**Density and mean nearest-neighbour distance across crystals that contain antimony**

The table below gives density and mean nearest-neighbour distance for 7 crystals that contain antimony, all calculated with PBEsol using Quantum ESPRESSO.

| crystal | density (g/cm³) | mean nearest-neighbour distance (Å) |
|---|---|---|
| TiOsSb (P31m) | 11.2 | 2.5447 |
| GaIn3SbAs3 (Amm2) | 5.6 | 2.6041 |
| Ga4InSb5 (R3m) | 5.6 | 2.6574 |
| MoSb (WC type) | 9.4 | 2.7102 |
| Mg4GaSb (R-3m) | 3.3 | 2.7342 |
| CaHgSb (P-62m) | 7.4 | 3.0774 |
| La2SbP (P4/mmm) | 5.9 | 3.1147 |

The highest density in the table belongs to TiOsSb (11.2 g/cm³), the lowest to Mg4GaSb (3.3 g/cm³). Mean nearest-neighbour distance does not follow density in any obvious way in these data. The 3 crystals that contain gallium have a mean density of 4.8 g/cm³. The others average 8.5 g/cm³.